Here are 17 crystals of space group Pc that contain selenium, each with its lattice parameter a, band gap and density. The numbers come from calculations with r2SCAN, run in VASP.

| crystal | a (Å) | band gap (eV) | density (g/cm³) |
|---|---|---|---|
| Pd2TeSeS2 | 5.7165 | 0.44 | 5.789 |
| HfTiSe4 | 6.3358 | 0.48 | 6.927 |
| ZrWSe4 | 6.4096 | 0.00 | 7.273 |
| ZrHfSe4 | 6.4703 | 1.00 | 7.026 |
| TiSeS | 6.5157 | 1.35 | 3.188 |
| Li2MgSnSe2S2 | 6.5994 | 2.66 | 3.280 |
| Cu3AsSe4 | 6.6565 | 0.00 | 5.733 |
| Li2MgSnSe3S | 6.6854 | 2.51 | 3.547 |
| Li2MgSnSe4 | 6.7923 | 2.38 | 3.798 |
| Li2AlGaSe4 | 6.8039 | 2.98 | 3.812 |
| ZnCd3Se4 | 6.9634 | 1.18 | 5.474 |
| Cd3HgSe4 | 7.1048 | 0.59 | 6.083 |
| NaIn2AgSe4 | 7.3117 | 0.91 | 4.805 |
| Cd2Pb2TeSe2S | 7.4496 | 0.79 | 7.262 |
| InAgTeSe | 7.6212 | 0.15 | 5.748 |
| Ga4SnSe7 | 7.6465 | 2.06 | 4.852 |
| SnPbTeSe | 8.4228 | 0.61 | 6.776 |

SnPbTeSe has the largest lattice parameter a in the table. The smallest belongs to Pd2TeSeS2. Sorting the crystals by lattice parameter a does not sort them by band gap in any recognisable way.

Calculations like these cannot tell whether every one of these crystals can actually be made. Some of them exist only on paper.